Calculated density, mean nearest-neighbour distance and formation energy for crystals that contain niobium

The values in the table are computed ones: the density, mean nearest-neighbour distance and formation energy of 15 crystals that contain niobium, from MACE-MPA-0 runs in MACE. The mean atomic mass is included for reference and is simply worked out from the formula of each crystal.

| crystal | density (g/cm³) | mean nearest-neighbour distance (Å) | formation energy (eV/atom) | mean atomic mass (u) |
|---|---|---|---|---|
| NaNbO3 (Amm2) | 4.1 | 2.02 | -2.5686 | 32.78 |
| Ta3NbSe10 (P4mm) | 4.2 | 2.46 | -0.2725 | 101.82 |
| Na2TaNbO6 (Cm) | 5.4 | 2.04 | -2.6827 | 41.58 |
| BaCaNb2O6 (P4mm) | 5.5 | 2.17 | -2.8682 | 45.92 |
| Sr2NbGaO6 (Fm-3m) | 5.6 | 2.16 | -2.7955 | 43.39 |
| NbAs2 (Pa-3) | 6.2 | 2.57 | -0.0193 | 80.92 |
| TiTaNb5N7 (Cm) | 8.7 | 2.15 | -1.0782 | 56.53 |
| NbAg (CsCl type) | 9.1 | 2.88 | 0.5372 | 100.39 |
| ZrHfNbN3 (P2_1/m) | 9.5 | 2.22 | -1.5397 | 67.44 |
| TaNbAsP (Pmn2_1) | 9.6 | 2.54 | -0.7455 | 94.94 |
| TaNbMnCr3 (R3m) | 9.8 | 2.58 | -0.1248 | 80.80 |
| TaNb3N4 (Imm2) | 9.9 | 2.20 | -1.0883 | 64.46 |
| Nb2WCN2 (Immm) | 10.5 | 2.13 | -0.5286 | 68.28 |
| NbMnNiIr (Pmm2) | 11.6 | 2.64 | -0.2573 | 99.69 |
| ZrNbW2N2 (Amm2) | 11.7 | 2.12 | -0.6041 | 96.64 |

Sorted from the highest formation energy to the lowest formation energy, the list starts with NbAg at 0.5372 eV/atom and ends with BaCaNb2O6 at -2.8682 eV/atom. A higher mean atomic mass is usually found in the crystals with a higher formation energy, although not in every case.

The tendency does not hold for NaNbO3 and BaCaNb2O6. The formation energy of NaNbO3 is higher, -2.5686 eV/atom compared with -2.8682 eV/atom, but its mean atomic mass, 32.78 u, is lower than that of BaCaNb2O6, 45.92 u. A further exception is NbAs2 compared with Ta3NbSe10: NbAs2 has the higher formation energy (-0.0193 eV/atom against -0.2725 eV/atom), yet its mean atomic mass is lower (80.92 u against 101.82 u). If we split the table into the 4 crystals that contain oxygen and the rest, the mean formation energy comes out at -2.7287 eV/atom and -0.5201 eV/atom respectively. Calculations of this kind do not tell us whether all of these crystals can actually be made. Some of them exist only on paper.